Crystals with the hcp structure compared by density and volume per atom

The table below lists the density and volume per atom of 6 crystals with the hcp structure, calculated with PBEsol+D4 in Quantum ESPRESSO.

```
crystal  density (g/cm³)  volume per atom (Å³)
Co                   9.5                 10.27
V                    6.4                 13.15
Rh                  12.8                 13.36
Ir                  22.9                 13.92
Ag                  11.0                 16.30
In                   7.7                 24.79
```

Of the crystals in the table, Ir has the highest density, 22.9 g/cm³, and V the lowest, 6.4 g/cm³. Within this set of crystals, the density and the volume per atom vary without any clear connection between them. Density follows directly from two quantities, the mean atomic mass and the volume per atom: it is the first divided by the second. Taking the mass in u and the volume in Å³, we multiply by 1.6605 to obtain g/cm³.